Calculated ionisation energy, minimum direct gap and electron affinity of films with (100) faces

Listed here are the ionisation energy, minimum direct gap and electron affinity of 10 films with (100) faces. Each value was computed with PBE in CP2K. The crystal structures used here were relaxed beforehand with LDA.

| crystal | crystal structure | film | ionisation energy (eV) | minimum direct gap (eV) | electron affinity (eV) |
|---|---|---|---|---|---|
| Cs2TiIBrCl4(100) | I4mm | 3.7 Å | 6.2 | 1.6 | 4.6 |
| HfO2(100) | P4_2/nmc | 3.5 Å | 6.3 | 4.1 | 2.2 |
| RbGaF4(100) | I-4m2 | 14.8 Å | 8.5 | 5.0 | 3.6 |
| ScInN2(100) | C2/m | 20.4 Å | 4.1 | 2.1 | 2.4 |
| LaLuO3(100) | Pnma | 11.8 Å | 5.2 | 3.1 | 2.0 |
| HfTiO4(100) | I-4m2 | 3.9 Å | 7.2 | 4.1 | 3.4 |
| ZrHfO4(100) | Pmmn | 3.5 Å | 6.1 | 3.7 | 2.5 |
| SrTiO3(100) | I4/mcm | 10.9 Å | 6.4 | 2.6 | 3.8 |
| ScIn3Te4(100) | I-42m | 12.4 Å | 4.9 | 0.5 | 4.5 |
| Ga2InAs3(100) | Imm2 | 6.1 Å | 4.9 | 0.8 | 4.7 |

Where the ionisation energy is higher, the minimum direct gap is mostly larger as well. Cs2TiIBrCl4(100) and LaLuO3(100) go against this. The ionisation energy of Cs2TiIBrCl4(100) is higher, 6.2 eV against 5.2 eV. Yet its minimum direct gap is smaller, 1.6 eV against 3.1 eV.

RbGaF4(100) has the largest minimum direct gap in the table, 5.0 eV. ScIn3Te4(100) has the smallest minimum direct gap, 0.5 eV. Crystals that contain indium, 3 of them, have a mean minimum direct gap of 1.1 eV. The remaining ones have a mean of 3.5 eV. Compare Cs2TiIBrCl4(100) and HfO2(100). Their ionisation energy is almost equal (6.2 eV and 6.3 eV), but their minimum direct gap is not (1.6 eV and 4.1 eV).